**Calculated change in volume per atom and density of states near the Fermi level of point defects in crystals that contain palladium**

All change in volume per atom and density of states near the Fermi level values for the 6 point defects in crystals that contain palladium below were calculated in the unnamed code at the HSEsol level.

```
crystal	crystal structure	defect	change in volume (%)	DOS within 0.4 eV of the Fermi level (states/eV per atom)
Pd	fcc	W-doped, cell of 27 atoms	-0.001	1.01
TaPd3	I4/mmm	Nb-doped, cell of 36 atoms	0.013	0.28
ScInPdPt	F-43m	Cd-doped, cell of 32 atoms	-0.138	0.38
Pd2Si	P-62m	Li-doped, cell of 27 atoms	-0.626	0.14
Cu2AuPd6Sn3	Pmmm	25% Ga	1.345	0.32
Cu3Pd	Cu3Au type	16.7% Au	6.085	0.21
```

No evident connection between the density of states near the Fermi level and the change in volume per atom emerges from these data. At one end of the range stands Cu3Pd with 16.7% Au, whose change in volume per atom of 6.085 % is the largest in the table, and at the other end Li-doped Pd2Si, with -0.626 %.